# Ionisation energy, band gap and electron affinity computed for a set of films with (110) faces

The ionisation energy, band gap and electron affinity given here for 13 films with (110) faces are results of HSE06@PBE calculations run in GPAW 26.7.0. Before these calculations, the structures were relaxed with r2SCAN.

| crystal | crystal structure | film | ionisation energy (eV) | band gap (eV) | electron affinity (eV) |
|---|---|---|---|---|---|
| Sr2SeS(110) | P4/mmm | 12.4 Å | 5.22 | 3.429 | 1.796 |
| Rb2SiF6(110) | Fm-3m | 6.1 Å | 9.81 | 8.644 | 1.164 |
| SrCaTe2(110) | P4/mmm | 19.4 Å | 4.99 | 2.594 | 2.391 |
| ZnO(110) | zinc blende | 6.4 Å | 7.42 | 2.999 | 4.424 |
| K2NaAlF6(110) | Fm-3m | 5.7 Å | 9.14 | 7.419 | 1.722 |
| CaC2(110) | I4/mmm | 16.2 Å | 5.81 | 2.720 | 3.089 |
| CdSnP2(110) | I-42d | 6.3 Å | 5.70 | 1.138 | 4.566 |
| NaSbO2(110) | C2/c | 9.2 Å | 4.74 | 2.808 | 1.936 |
| AlAs(110) | zinc blende | 12.1 Å | 5.73 | 1.699 | 4.035 |
| ZnS(110) | zinc blende | 3.9 Å | 6.95 | 4.014 | 2.939 |
| YAuSn(110) | half-Heusler | 4.7 Å | 3.81 | 0.630 | 3.179 |
| C(110) | diamond | 5.0 Å, H-capped | 4.07 | 3.187 | 0.888 |
| MgSe(110) | zinc blende | 10.5 Å | 6.77 | 3.639 | 3.128 |

The largest band gap in the table belongs to Rb2SiF6(110), at 8.644 eV, and the smallest to YAuSn(110), at 0.630 eV. As a tendency, the ionisation energy increases with the band gap. An exception appears when C(110) is compared with AlAs(110). With a band gap of 3.187 eV against 1.699 eV, C(110) has the larger band gap, while its ionisation energy (4.07 eV) is lower than that of AlAs(110) (5.73 eV).